For 8 point defects in crystals that contain niobium, distance to the site's neighbours, gap between filled and empty levels, change in volume per atom and maximum atomic spin moment were calculated with r2SCAN using VASP 6.6.1 and are tabulated below.

| crystal | crystal structure | defect | mean distance to neighbours (Å) | gap between filled and empty levels (eV) | change in volume (%) | max. spin moment of an atom (μB) |
|---|---|---|---|---|---|---|
| Rb3NbO8 | I-42m | P-doped, cell of 24 atoms | 1.646 | 1.66 | 5.86 | 0.3 |
| NbAlO4 | C2/m | 25% Sn | 2.054 | 1.01 | 1.52 | 0.7 |
| YNbO4 | P2/c | Mo-doped, cell of 24 atoms | 1.893 | 0.62 | −0.20 | 0.8 |
| TaNb3Al4O16 | Immm | Ge-doped, cell of 24 atoms | 1.910 | 0.34 | 0.60 | 0.4 |
| NbTl3S4 | I-43m | 8.33% Hg | 2.977 | 0.33 | −1.26 | 0.3 |
| Li2NbMn3O8 | C2/m | Mg-doped, cell of 28 atoms | 2.076 | 0.00 | −1.10 | 3.6 |
| LaNbO4 | C2/c | Ba-doped, cell of 24 atoms | 2.676 | 0.00 | 3.21 | 0.1 |
| NbCu3Se4 | P-43m | Mo-doped, cell of 32 atoms | 2.417 | 0.00 | −0.42 | 0.7 |

NbAlO4 with 25% Sn and Mg-doped Li2NbMn3O8 have nearly the same distance to the site's neighbours (2.054 Å and 2.076 Å) but a clearly different gap between filled and empty levels (1.01 eV and 0.00 eV). A larger distance to the site's neighbours tends to go with a smaller gap between filled and empty levels, with some exceptions. Compared with Mg-doped Li2NbMn3O8, NbTl3S4 with 8.33% Hg has the larger distance to the site's neighbours (2.977 Å against 2.076 Å), yet its gap between filled and empty levels of 0.33 eV is larger than the 0.00 eV of Mg-doped Li2NbMn3O8.